## Computed bulk modulus and elastic constant C11 of crystals that contain gold

For 13 crystals that contain gold, the bulk modulus and elastic constant C11 were calculated at the MACE-MPA-0 level in MACE. The results are tabulated below.

```json
[
  {"crystal": "AuRh3", "structure": "Cu3Au type", "bulk modulus (GPa)": 206.3, "C11 (GPa)": 284.6},
  {"crystal": "Ca2ScAuO4", "structure": "P4/mmm", "bulk modulus (GPa)": 103.4, "C11 (GPa)": 233.9},
  {"crystal": "Ga2CuAuO4", "structure": "P-6m2", "bulk modulus (GPa)": 126.9, "C11 (GPa)": 182.4},
  {"crystal": "ScCrAu2O4", "structure": "P-3m1", "bulk modulus (GPa)": 129.0, "C11 (GPa)": 181.5},
  {"crystal": "AlNi2AuSb2", "structure": "R3m", "bulk modulus (GPa)": 97.9, "C11 (GPa)": 135.0},
  {"crystal": "NdAuPb", "structure": "P6_3mc", "bulk modulus (GPa)": 66.1, "C11 (GPa)": 131.8},
  {"crystal": "AlGaAu", "structure": "half-Heusler", "bulk modulus (GPa)": 86.5, "C11 (GPa)": 110.0},
  {"crystal": "Zn2AgAu", "structure": "Heusler", "bulk modulus (GPa)": 102.5, "C11 (GPa)": 107.5},
  {"crystal": "Li2Mg4CoAu", "structure": "R-3m", "bulk modulus (GPa)": 48.1, "C11 (GPa)": 97.1},
  {"crystal": "Ca6AuSiN2", "structure": "Fm-3m", "bulk modulus (GPa)": 55.6, "C11 (GPa)": 94.8},
  {"crystal": "Cu3AuSn4", "structure": "P-3m1", "bulk modulus (GPa)": 71.3, "C11 (GPa)": 94.3},
  {"crystal": "TlAuP2", "structure": "R3m", "bulk modulus (GPa)": 55.0, "C11 (GPa)": 82.0},
  {"crystal": "In2Au2SnSb", "structure": "P-4m2", "bulk modulus (GPa)": 60.2, "C11 (GPa)": 74.2}
]
```

Crystals with a higher elastic constant C11 generally had a higher bulk modulus as well. Li2Mg4CoAu and In2Au2SnSb went against this trend. Li2Mg4CoAu had the higher elastic constant C11 of the two (97.1 GPa against 74.2 GPa), yet its bulk modulus was lower: 48.1 GPa against 60.2 GPa. AuRh3 came out with the highest elastic constant C11, 284.6 GPa. At the other end, In2Au2SnSb gave 74.2 GPa. It was not determined here whether each crystal could actually be produced. Some existed only as calculated structures.